The table lists the change in volume per atom, distance to the site's neighbours and maximum gap near the Fermi level of 8 point defects in crystals that contain sulfur, calculated with rev-vdW-DF2 in CP2K.

```
crystal     crystal structure                      defect  change in volume (%)  mean distance to neighbours (Å)  max. gap near the Fermi level (eV)
WS2                       R3m                       25% V                 −2.21                           2.3668                                 0.7
Mo4TeSe3S4                 Pm                    12.5% Nb                  0.38                           2.4865                                 0.5
MoS2                      R3m  In-doped, cell of 36 atoms                  2.20                           2.5963                                 0.7
CdHgS2                     Cm                    12.5% Bi                  2.75                           2.7609                                 0.3
PbS                 rock salt  Br-doped, cell of 32 atoms                  1.52                           3.1914                                 0.3
BiSI                     Pnma  Pb-doped, cell of 24 atoms                 −0.20                           2.8895                                 1.5
HfSeS                      Cm                     16.7% N                 −2.80                           2.0414                                 0.8
Ge3SnSe3S                  Pm                    8.33% Sb                  0.22                           2.7904                                 0.5
```

As a rule, a larger change in volume per atom goes with a smaller maximum gap near the Fermi level, though not in every case. In-doped MoS2 and Mo4TeSe3S4 with 12.5% Nb run against this tendency. Although the change in volume per atom of In-doped MoS2 is larger, 2.20 % as against 0.38 %, its maximum gap near the Fermi level (0.7 eV) is larger than that of Mo4TeSe3S4 with 12.5% Nb (0.5 eV).